The formation energy and volume per atom of 13 crystals that contain phosphorus follow, all computed in SevenNet with SevenNet-0.

```
crystal       structure  formation energy (eV/atom)  volume per atom (Å³)
In6BiSbAs2P2         C2                     -0.1325                31.118
La2PN            P4/nmm                     -1.3886                23.806
AlGa4As4P           R3m                     -0.3925                23.099
Bi4PClO4           C2/m                     -0.9568                18.640
In4PN3             Pmm2                      0.0955                18.347
Ta2AsP             Imm2                     -0.6840                16.891
ZrPdP2           P4/nmm                     -0.8585                16.382
Al10GaInP6N6         P1                     -0.6217                15.483
Co2As2PCl          P2_1                     -0.3236                14.992
ZrNiP2           P4/nmm                     -0.9584                14.650
GaPO4            P3_121                     -2.1611                13.666
MnP           NiAs type                     -0.4966                13.298
P3N5               Imm2                     -0.2672                 9.516
```

The volume per atom and the formation energy show no clear relation here. Averaged over the 3 crystals that contain indium, the formation energy is -0.2196 eV/atom. The others average -0.8487 eV/atom.